Ionisation energy, band gap and electron affinity for a set of films that contain calcium

The table below lists 14 films that contain calcium with their ionisation energy, band gap and electron affinity, all calculated with PBE in GPAW 26.7.0.

| crystal | crystal structure | film | ionisation energy (eV) | band gap (eV) | electron affinity (eV) |
|---|---|---|---|---|---|
| SrCaH4(100) | Pmn2_1 | 7.5 Å | 4.3 | 3.1 | 1.217 |
| CaCd2P2(11-20) | P-3m1 | 4.3 Å | 4.7 | 1.1 | 3.548 |
| CaZn2As2(10-11) | P-3m1 | 12.9 Å | 4.6 | 0.8 | 3.875 |
| CaIF(11-20) | P6_3/mmc | 5.5 Å | 5.9 | 3.9 | 2.047 |
| CaAl2InAs(11-20) | P3m1 | 4.4 Å | 4.2 | 0.6 | 3.587 |
| Cs2CaZnBr6(110) | Fm-3m | 11.8 Å | 6.2 | 2.6 | 3.633 |
| CaF2(111) | fluorite | 15.9 Å | 8.0 | 6.7 | 1.391 |
| BaCa2F6(010) | Immm | 5.8 Å | 7.0 | 5.1 | 1.989 |
| BaCaCl4(110) | – | 10 Å, Ca at the surface | 6.6 | 4.4 | 2.190 |
| Ca3Pb2Br10(001) | – | 11 Å, Pb at the surface | 6.1 | 3.0 | 3.099 |
| BaCaF4(11-20) | R-3m | 6.3 Å | 6.2 | 5.2 | 0.993 |
| CaHCl(11-20) | P6_3/mmc | 5.8 Å | 4.6 | 2.9 | 1.700 |
| CaMg2Bi2(11-20) | – | 10 Å, Bi at the surface | 4.1 | 0.7 | 3.454 |
| CaMgS2(10-10) | R-3m | 4.5 Å | 5.1 | 2.3 | 2.810 |

There is a tendency for a larger band gap to come with a smaller electron affinity, with some exceptions. One exception is Cs2CaZnBr6(110) compared with CaMg2Bi2(11-20): Cs2CaZnBr6(110) has the larger band gap of the two (2.6 eV against 0.7 eV), yet its electron affinity is larger (3.633 eV against 3.454 eV). On average, the electron affinity is 1.605 eV for the 4 crystals that contain fluorine and 2.911 eV for all others.